**Crystals of space group C2: band gaps**

For 9 crystals of space group C2 we calculated the band gaps with LDA, using GPAW, and collected the results in the table below. Before these calculations, all structures had been relaxed with PBE. The column with the mean atomic mass was not calculated. It is simply worked out from the chemical formula.

\begin{tabular}{lrr}
\hline
crystal & band gap (eV) & mean atomic mass (u) \\
\hline
Al3As2PO12 & 3.96 & 25.2 \\
HfSi2O6 & 4.80 & 36.7 \\
In2AsPO8 & 2.15 & 38.6 \\
Si2TeO3 & 2.58 & 38.6 \\
Ti3Ge3S2O2 & 0.00 & 45.8 \\
HfAg2WO6 & 1.27 & 67.4 \\
Al2Cu2TeSe3 & 0.67 & 68.2 \\
HfTiSi2Ge2 & 0.00 & 71.3 \\
Ti3Pb3S2O2 & 0.00 & 86.1 \\
\hline
\end{tabular}

The band gap and the mean atomic mass mostly move in opposite directions: a larger band gap usually comes with a lower mean atomic mass. Al2Cu2TeSe3 and Ti3Ge3S2O2 go against this tendency. Al2Cu2TeSe3 has the larger band gap of the two (0.67 eV against 0.00 eV), yet its mean atomic mass (68.2 u) is higher than that of Ti3Ge3S2O2 (45.8 u). The mean band gap is 0.00 eV among the 3 crystals that contain titanium and 2.57 eV among the others.